For 8 point defects in crystals that contain gallium, the distance to the site's neighbours, maximum gap near the Fermi level and change in volume per atom listed here come from calculations with PBE, carried out in CP2K 2026.2.

| crystal | crystal structure | defect | mean distance to neighbours (Å) | max. gap near the Fermi level (eV) | change in volume (%) |
|---|---|---|---|---|---|
| ScAlGa2N4 | P-42m | Ge-doped, cell of 32 atoms | 1.9366 | 2.2 | 1.527 |
| Al2GaN3 | P6_3mc | 16.7% O | 2.0492 | 1.0 | 2.737 |
| Sc2Al3GaN6 | Amm2 | 16.7% C | 2.1572 | 1.4 | 2.035 |
| Al2Ga2InP5 | Imm2 | 10% Si | 2.3095 | 1.4 | −0.279 |
| GaAlP2 | R3m | 25% Si | 2.3300 | 1.2 | −1.298 |
| GaInP2 | R3m | 14.3% Zn | 2.4311 | 0.6 | −0.319 |
| AlGaPN | P3m1 | 25% Pb | 2.5660 | 0.8 | 10.946 |
| AlGa3As2P2 | Pmm2 | 16.7% Cd | 2.5986 | 0.7 | 2.550 |

- In most cases, the crystals with the larger distance to the site's neighbours turn out to be the ones with the smaller maximum gap near the Fermi level.
- The comparison between Al2Ga2InP5 with 10% Si and Al2GaN3 with 16.7% O breaks the pattern. The distance to the site's neighbours is 2.3095 Å for Al2Ga2InP5 with 10% Si and 2.0492 Å for Al2GaN3 with 16.7% O, but the maximum gap near the Fermi level of Al2Ga2InP5 with 10% Si, 1.4 eV, is larger than the 1.0 eV found for Al2GaN3 with 16.7% O.
- The 5 crystals in the table that contain phosphorus have a mean maximum gap near the Fermi level of 0.9 eV, compared with 1.5 eV for the rest.